We calculated the Young's modulus, longitudinal speed of sound and lattice parameter a of 15 crystals of space group Fm-3m that contain oxygen. The method was LDA, and the program was SIESTA.

```
crystal    Young's modulus (GPa)  longitudinal speed of sound (km/s)  a (Å)
KBa2BrO6                     127                                5.37  8.306
Sr2CaMoO6                    152                                6.61  8.136
Ba2LiBrO6                    156                                5.60  7.939
Ba2NaBrO6                    162                                5.66  8.072
TiSnPb2O6                    179                                5.60  7.949
SrNb2PbO6                    184                                6.36  8.003
Ba2BiAsO6                    186                                5.62  8.286
Ba2CaMoO6                    195                                6.34  8.269
Ba2ZrTaO6                    262                                6.51  8.194
Ba2TiSnO6                    282                                6.95  8.052
Cs2NbSbO6                    296                                6.90  8.174
SrCaTi2O6                    315                                8.93  7.675
BaSrTi2O6                    315                                7.94  7.814
Sr2VAlO6                     323                                8.26  7.513
Sr2SiGeO6                    365                                8.21  7.419
```

In most cases, a crystal with a higher Young's modulus also has a higher longitudinal speed of sound. This is a tendency, not a law. Among the departures from this tendency is Ba2BiAsO6. Its Young's modulus of 186 GPa exceeds the 152 GPa of Sr2CaMoO6, whereas its longitudinal speed of sound (5.62 km/s) is lower than the 6.61 km/s found for Sr2CaMoO6.